Using GPAW with r2SCAN, we calculated the elastic constant C44, elastic constant C11, Debye temperature and minimum direct gap of 18 crystals of three elements. Here are the numbers.

| crystal | C44 (GPa) | C11 (GPa) | elastic Debye temperature (K) | minimum direct gap (eV) |
|---|---|---|---|---|
| Al3GaH12 (R-3m) | 30.3 | 82.52 | 691 | 3.7 |
| K2BaS2 (P-3m1) | 16.3 | 48.74 | 230 | 3.3 |
| LaTlS2 (R-3m) | 23.0 | 81.55 | 213 | 2.9 |
| CsLiS (P6_3/mmc) | 15.8 | 49.33 | 245 | 2.7 |
| Zn4SeS3 (P-43m) | 48.7 | 104.98 | 341 | 2.4 |
| LiMgAs (half-Heusler) | 41.5 | 102.65 | 448 | 2.3 |
| BaLi2Se2 (I4/mmm) | 19.3 | 89.87 | 270 | 2.1 |
| K2PtCl6 (Fm-3m) | 12.1 | 29.14 | 191 | 2.0 |
| TiFeTe (half-Heusler) | 70.6 | 300.91 | 428 | 1.7 |
| ZnCd3S4 (P-43m) | 30.3 | 81.09 | 247 | 1.7 |
| Na3PSe4 (I-43m) | 3.7 | 40.92 | 156 | 1.5 |
| B2AsP (P-4m2) | 174.8 | 376.16 | 849 | 1.5 |
| Zn2CdTe3 (P3m1) | 17.8 | 76.46 | 203 | 1.4 |
| Li3SbTe4 (P-43m) | 2.4 | 13.13 | 97 | 1.2 |
| Li2NiH4 (I4/mmm) | 5.9 | 99.39 | 445 | 1.1 |
| ZnCd2Se3 (P3m1) | 15.6 | 81.70 | 205 | 1.1 |
| Li2ZnGe (F-43m) | 64.6 | 91.83 | 437 | 0.9 |
| Na3BiSe4 (I-43m) | 1.4 | 33.47 | 95 | 0.4 |

Crystals with a higher elastic constant C11 tend to have a higher Debye temperature as well, though not in every case. The trend does not hold for Zn4SeS3 and Al3GaH12. The elastic constant C11 is 104.98 GPa for Zn4SeS3 and 82.52 GPa for Al3GaH12, while the Debye temperature is 341 K for Zn4SeS3, which is lower than the 691 K of Al3GaH12.